**Overview of the calculated band gaps of crystals of space group Cm that contain sulfur**

Calculations with r2SCAN in VASP were carried out for 14 crystals of space group Cm that contain sulfur. The resulting band gaps are summarized in the table. The mean atomic mass listed in the table is obtained from the formula alone, not from the calculations.

| crystal | mean atomic mass (u) | band gap (eV) |
|---|---|---|
| Hg7Te5S2 | 150.45 | 0.000 |
| Cu4Hg2GePbSe2S6 | 80.34 | 0.000 |
| ZnCd2Hg3Te3S3 | 114.25 | 0.000 |
| Sn2Pb3Se3S2 | 116.01 | 0.396 |
| Cd4Hg2Se5S | 106.48 | 0.454 |
| Ge2Bi2S5 | 80.39 | 0.726 |
| MgCd2Hg3S6 | 86.94 | 0.755 |
| Ga4TeSeS2 | 68.70 | 0.810 |
| Zn2Cd4Se5S | 83.94 | 1.297 |
| Cd5PbS6 | 80.13 | 1.411 |
| Zn2Cd9HgS12 | 71.99 | 1.497 |
| ScAl2InS6 | 40.61 | 1.783 |
| Ga4Te2Se3S | 80.31 | 2.060 |
| ZnBeTeS | 58.51 | 2.121 |

The 6 crystals that contain mercury have a mean band gap of 0.451 eV, compared with 1.325 eV for the remaining crystals. Across the table, a larger band gap mostly coincides with a lower mean atomic mass. The tendency does not hold for Cd4Hg2Se5S and Cu4Hg2GePbSe2S6. With a band gap of 0.454 eV, Cd4Hg2Se5S exceeds Cu4Hg2GePbSe2S6 (0.000 eV), but its mean atomic mass, 106.48 u, is higher than that of Cu4Hg2GePbSe2S6, 80.34 u.